**Table of lattice parameter c, density and formation energy for crystals of space group P-62m that contain palladium**

Using VASP 6.6.1 with AM05, we computed lattice parameter c, density and formation energy for 6 crystals of space group P-62m that contain palladium. The values follow.

```
crystal       c (Å)  density (g/cm³)  formation energy (eV/atom)
Pd2Ge        3.3717           10.778                     -0.5977
NiPdGe       2.9233            9.977                     -0.4006
Al2Pd        2.9783            5.967                     -0.5966
MnPdGe       3.0090            9.120                     -0.3099
Ti3Pd3Si2Ge  3.7411            7.393                     -0.8437
Pd2Si        3.4254            9.666                     -0.7851
```

- Broadly, a crystal with a larger lattice parameter c has a lower formation energy.
- One case against the tendency is MnPdGe versus NiPdGe: lattice parameter c 3.0090 Å against 2.9233 Å, but formation energy -0.3099 eV/atom against -0.4006 eV/atom, so the formation energy of MnPdGe is higher.
- With almost equal lattice parameters c of 2.9783 Å and 3.0090 Å, Al2Pd and MnPdGe still differ clearly in formation energy: -0.5966 eV/atom against -0.3099 eV/atom.